## Surface energy relative to the bulk and H2, minimum direct gap and ionisation energy of films that contain silicon

We consider 7 films that contain silicon. Their surface energy relative to the bulk and H2, minimum direct gap and ionisation energy were calculated at the r2SCAN level with GPAW 26.7.0 and are listed in the table.

```
crystal	crystal structure	film	surface energy against bulk and H2 (J/m²)	minimum direct gap (eV)	ionisation energy (eV)
SiC(10-10)	wurtzite	10.7 Å, H-capped	0.0	3.517	5.1
SiSn(010)	Imm2	3.7 Å, H-capped	0.2	1.904	5.1
SiGe(11-20)	wurtzite	11.9 Å, H-capped	0.3	1.833	4.6
Si3Sn(100)	Pmn2_1	8.1 Å, H-capped	0.2	1.363	4.8
Si2Ge3Sn(010)	Imm2	6.1 Å, H-capped	0.2	1.321	4.4
SiGe2(001)	C2/c	12.9 Å, H-capped	0.2	1.117	4.6
Si5Sn(010)	Imm2	17.8 Å, H-capped	0.2	0.720	4.4
```

- Among these crystals, SiC(10-10) has the largest minimum direct gap, 3.517 eV, and Si5Sn(010) the smallest, 0.720 eV.
- As a rule, though not without exceptions, the crystals with the higher ionisation energies also show the larger minimum direct gaps.
- Si3Sn(100) runs against this trend. Its ionisation energy is higher than that of SiGe(11-20) (4.8 eV against 4.6 eV), yet its minimum direct gap is smaller (1.363 eV against 1.833 eV).
- Averaged over the 4 crystals that contain tin, the minimum direct gap is 1.327 eV. For the remaining crystals, the average is 2.156 eV.